### The Fermi velocity and degree of spin polarisation near the Fermi level of crystals of two elements

For 15 crystals of two elements, we collect here the Fermi velocity and degree of spin polarisation near the Fermi level as calculated with PBE using Elk. All calculations start from structures that had already been relaxed with PBEsol. Note on the columns: the mean atomic mass is derived from the formula, not from the calculations.

```
crystal             mean Fermi velocity (×10⁵ m/s)  degree of spin polarisation (%)  mean atomic mass (u)
ErSc (WC type)                               0.833                             68.2                106.11
CeTe (rock salt)                             1.033                             76.2                133.86
VO2 (fluorite)                               1.463                            100.0                 27.65
CrN (rock salt)                              2.344                             62.3                 33.00
Ni3Pt (Cu3Au type)                           2.389                             63.4                 92.79
VC (WC type)                                 2.739                             10.7                 31.48
VAl2 (I4/mmm)                                2.780                             25.0                 34.97
FePt3 (Cu3Au type)                           3.069                             38.9                160.27
NbFe3 (Fm-3m)                                3.407                              6.0                 65.11
AlCo (R-3m)                                  3.503                             26.8                 42.96
RuGe2 (I4/mmm)                               3.750                             19.2                 82.11
AgRu (P4/mmm)                                3.755                              5.5                104.47
MnMo (Cmmm)                                  4.269                             39.1                 75.44
CrSb (NiAs type)                             4.545                             25.1                 86.88
MnN (rock salt)                              5.079                             17.8                 34.47
```

Among these crystals, VO2 has the highest degree of spin polarisation near the Fermi level at 100.0 %, while AgRu has the lowest at 5.5 %. Looking down the table, the crystals with a higher degree of spin polarisation near the Fermi level mostly show a lower Fermi velocity. MnMo does not fit this tendency: its degree of spin polarisation near the Fermi level is higher than that of VC (39.1 % against 10.7 %), yet its Fermi velocity is higher (4.269 ×10⁵ m/s against 2.739 ×10⁵ m/s). A similar case is CrSb compared with NbFe3. Although the degree of spin polarisation near the Fermi level of CrSb is higher (25.1 % versus 6.0 %), its Fermi velocity is higher, at 4.545 ×10⁵ m/s compared with 3.407 ×10⁵ m/s. A close match in degree of spin polarisation near the Fermi level does not guarantee a similar Fermi velocity. For VAl2 and CrSb, the degree of spin polarisation near the Fermi level is 25.0 % and 25.1 %, while the Fermi velocity is 2.780 ×10⁵ m/s and 4.545 ×10⁵ m/s.